Point defects in crystals that contain magnesium: change in volume per atom and distance to the site's neighbours

We take 7 point defects in crystals that contain magnesium and compare their change in volume per atom and distance to the site's neighbours, calculated with PBEsol+D3(BJ) using SIESTA.

```
crystal	crystal structure	defect	change in volume (%)	mean distance to neighbours (Å)
MgZnSn2O6	R3	Al-doped, cell of 40 atoms	-0.22	1.9361
MgZn4O5	R3m	20% N	1.57	2.0168
MgZnO2	P-4m2	Ag-doped, cell of 32 atoms	1.40	2.1793
Mg4Te3Se	P-4m2	P-doped, cell of 32 atoms	-0.60	2.5267
MgCl2	R-3m	6.25% Se, +2% biaxial strain in the (0001) plane	-0.33	2.5892
Mg2Cd2SeS3	Pmm2	12.5% Bi	2.00	2.7683
Mg3P2	Pn-3m	25% Se	-0.42	2.9149
```

There is no clear pattern between change in volume per atom and distance to the site's neighbours across these crystals. Mg2Cd2SeS3 with 12.5% Bi has the largest change in volume per atom in the table, 2.00 %, while P-doped Mg4Te3Se has the smallest, −0.60 %.